Crystals that contain oxygen: computed density, mean nearest-neighbour distance and band gap

We calculate the density, mean nearest-neighbour distance and band gap of 9 crystals that contain oxygen with vdW-DF-C09, using SIESTA, and collect the results in the table below. We compute the mean atomic mass from the formula rather than from the simulations.

| crystal | structure | density (g/cm³) | mean nearest-neighbour distance (Å) | mean atomic mass (u) | band gap (eV) |
|---|---|---|---|---|---|
| Hf2GeO6 | C222 | 4.50 | 1.836 | 58.4 | 4.346 |
| ZrHfSO3 | Pmm2 | 6.63 | 2.102 | 58.3 | 1.385 |
| NaTaO3 | cubic perovskite | 6.78 | 2.140 | 50.4 | 2.169 |
| SiGeSn2O8 | C2/m | 6.05 | 1.877 | 38.8 | 0.891 |
| FeNi2O3 | P-3m1 | 6.75 | 2.076 | 36.9 | 0.000 |
| NbCrO4 | I-4m2 | 4.89 | 1.977 | 34.8 | 0.000 |
| Zr2Al2O7 | C2/m | 4.31 | 1.834 | 31.7 | 3.354 |
| SiO2 | I4_1/amd | 3.80 | 1.776 | 20.0 | 5.759 |
| LiSiNO | Pca2_1 | 2.72 | 1.732 | 16.3 | 5.389 |

NaTaO3 has the highest density in the table (6.78 g/cm³), and LiSiNO has the lowest density (2.72 g/cm³). In most cases a larger mean nearest-neighbour distance comes with a higher density. ZrHfSO3 departs from this tendency. Its mean nearest-neighbour distance is larger than that of FeNi2O3 (2.102 Å against 2.076 Å), but its density is lower (6.63 g/cm³ against 6.75 g/cm³). Grouping the 3 crystals that contain silicon gives a mean density of 4.19 g/cm³. Outside this group the mean is 5.64 g/cm³.

The protocol does not test whether every crystal here can be made. Some are known only from calculations.